For 9 point defects in crystals that contain tellurium, I calculated the change in volume per atom and distance to the site's neighbours with rev-vdW-DF2 in Quantum ESPRESSO, and the results are in the table below.

| crystal | crystal structure | defect | change in volume (%) | mean distance to neighbours (Å) |
|---|---|---|---|---|
| WMoTe4 | P-6m2 | Bi-doped, cell of 24 atoms | −0.15 | 2.878 |
| VMo3Te6S2 | Pmm2 | 16.7% Bi | 0.56 | 2.908 |
| ScInGe2Te5 | P3m1 | 5% Sb | −0.62 | 2.775 |
| WMoTeSe3 | P3m1 | Br-doped, cell of 24 atoms | −1.04 | 2.642 |
| GaGe2SbTe5 | P3m1 | Cd-doped, cell of 36 atoms | 0.76 | 3.004 |
| GeSb2Te3S | R3m | P-doped, cell of 28 atoms | −1.00 | 2.843 |
| MoTeSe | P-6m2 | 25% As, −0.75% biaxial strain in the (0001) plane | −1.44 | 2.564 |
| ScGe2SbTe5 | P3m1 | 20% Cl | −1.10 | 2.963 |
| YGe2SbTe5 | P3m1 | 20% As | −4.47 | 2.768 |

The largest change in volume per atom belongs to Cd-doped GaGe2SbTe5 (0.76 %), while YGe2SbTe5 with 20% As has the smallest (−4.47 %). On the whole, the change in volume per atom rises with the distance to the site's neighbours in this table.

Against this, ScGe2SbTe5 with 20% Cl has a larger distance to the site's neighbours than ScInGe2Te5 with 5% Sb (2.963 Å against 2.775 Å), while its change in volume per atom is smaller: −1.10 % against −0.62 %. With 2.775 Å for ScInGe2Te5 with 5% Sb and 2.768 Å for YGe2SbTe5 with 20% As, the distance to the site's neighbours is close, but the change in volume per atom comes out at −0.62 % and −4.47 % respectively.